Crystals of space group P-1 that contain oxygen: maximum atomic spin moment and formation energy

The following table presents calculated values of the maximum atomic spin moment and formation energy for 11 crystals of space group P-1 that contain oxygen. The calculations were performed in VASP with PBE+U. The column for the mean atomic mass is derived from the formula of each crystal rather than from the calculations.

```
crystal	max. spin moment of an atom (μB)	mean atomic mass (u)	formation energy (eV/atom)
Sr4CrIr3O12	2.9	59	-2.18
Li3FeB3O7	3.7	16	-2.55
V2CoO6	2.7	29	-2.11
V2NiO6	1.8	29	-2.09
BaV2P4O14	1.9	28	-2.87
Na6CrNi5O12	2.4	28	-1.50
Na6CoSi2O8	2.7	22	-2.34
CsCoW2O8	3.2	57	-1.96
LiMnAsO5	3.1	27	-1.88
LiNiI3O9	1.8	42	-1.09
BaCr2P4O14	2.9	28	-2.81
```

The mean atomic mass does not appear to follow the maximum atomic spin moment in any consistent way across this set of crystals. Averaged over the 3 crystals that contain nickel, the maximum atomic spin moment is 2.0 μB. For the others, the mean is 2.9 μB.